Calculated band gap and elastic constant C11 of 10 crystals that contain bromine are given below. Method: PBE. Program: unnamed code.

| crystal | structure | band gap (eV) | C11 (GPa) |
|---|---|---|---|
| CsTlPtBr3Cl3 | R3m | 1.61 | 12.6 |
| Cs4PBr | R-3m | 0.00 | 13.2 |
| CsRbPtBr3Cl3 | R3m | 1.68 | 15.9 |
| Cs2BrCl | R-3m | 4.43 | 18.1 |
| Cs2Rb2BrCl3 | P4mm | 4.58 | 23.5 |
| K3Na2Br5 | I4/mmm | 4.00 | 25.1 |
| Ca2BrCl3 | P-6m2 | 4.00 | 29.6 |
| RbKBr2 | P4/mmm | 3.89 | 35.7 |
| Ag3Br2Cl | P-3m1 | 0.73 | 50.1 |
| Hf2Si2PBr | P4mm | 0.00 | 210.6 |

No clear connection between band gap and elastic constant C11 is apparent here.

With PBE, calculated band gaps usually fall below measurement.